### Point defects in crystals that contain titanium and their calculated maximum gap near the Fermi level and distance to the site's neighbours

The table lists the maximum gap near the Fermi level and distance to the site's neighbours of 17 point defects in crystals that contain titanium, calculated with PBE in VASP 6.6.1.

| crystal | crystal structure | defect | max. gap near the Fermi level (eV) | mean distance to neighbours (Å) |
|---|---|---|---|---|
| TiSiC2 | P6_3mc | P-doped, cell of 32 atoms | 0.5 | 2.273 |
| TiNiSn | I-4m2 | 25% Nb, +0.75% biaxial strain in the (001) plane | 0.5 | 2.573 |
| TiHgN2 | P3m1 | O-doped, cell of 36 atoms | 0.9 | 2.239 |
| PbTiO3 | Cmm2 | 16.7% In, +1% biaxial strain in the (110) plane | 1.0 | 2.302 |
| BaSrTi2O6 | Cm | 16.7% N | 1.0 | 2.064 |
| TiWBi2O8 | C2 | 12.5% N | 1.2 | 2.002 |
| TiV2MoO10 | P4mm | Cl-doped, cell of 28 atoms | 1.2 | 2.432 |
| TiSi3C4 | P3m1 | Sb-doped, cell of 32 atoms | 1.5 | 2.092 |
| ZrTiPb2O6 | Pmm2 | 8.33% N | 1.6 | 2.139 |
| SrTiO3 | cubic perovskite | Sn-doped, cell of 40 atoms | 1.9 | 2.039 |
| Sr2TiSnO6 | I4/m | Sb-doped, cell of 40 atoms | 1.9 | 2.098 |
| TiZnCl2O2 | – | Br-doped, sheet, cell of 24 atoms | 2.2 | 2.622 |
| TiSnO4 | I-4m2 | In-doped, cell of 30 atoms | 2.2 | 2.173 |
| HfTi3O8 | P2/m | 12.5% F | 2.3 | 2.169 |
| Hf2TiVO8 | Pm | Ta-doped, cell of 24 atoms | 2.3 | 1.954 |
| Li2TiWO6 | R3 | V-doped, cell of 40 atoms | 2.6 | 1.933 |
| K2TiF6 | P-3m1 | Ba-doped, cell of 27 atoms | 4.8 | 2.876 |

No clear relation between distance to the site's neighbours and maximum gap near the Fermi level is apparent in this table. Among the entries, the largest distance to the site's neighbours belongs to Ba-doped K2TiF6, at 2.876 Å, and the smallest to V-doped Li2TiWO6, at 1.933 Å.